### Computed distance to the site's neighbours and change in volume per atom across point defects in crystals that contain gallium

For this exercise we computed the distance to the site's neighbours and change in volume per atom of 8 point defects in crystals that contain gallium with PBEsol, using VASP, and collected the results in the following table.

\begin{tabular}{lrrrr}
\hline
crystal & crystal structure & defect & mean distance to neighbours (Å) & change in volume (\%) \\
\hline
Ga2CdO4 & spinel & 3.12\% N & 2.03 & 0.20 \\
YGa3N4 & P3m1 & 6.25\% Ge & 2.49 & 3.33 \\
Al3Ga4As6P & R3m & 25\% Ge & 2.41 & 1.19 \\
GaIn5Sb6 & Pm & 10\% Sn & 2.88 & 0.97 \\
Ga2InN3 & P6\_3mc & 16.7\% C & 2.03 & 1.54 \\
GaCuTe2 & I-42d & 12.5\% Ge & 2.74 & 0.88 \\
GaSb & Cmc2\_1 & 25\% Sn, −1\% biaxial strain in the (10-10) plane & 2.63 & -0.39 \\
GaInN2 & R3m & O-doped, cell of 28 atoms & 2.12 & 0.79 \\
\hline
\end{tabular}

Knowing the distance to the site's neighbours of a crystal here tells you little about its change in volume per atom, since the two show no clear connection. If we split the table into the 3 crystals that contain nitrogen and the remaining ones, the mean distance to the site's neighbours is 2.21 Å for the first group and 2.54 Å for the second.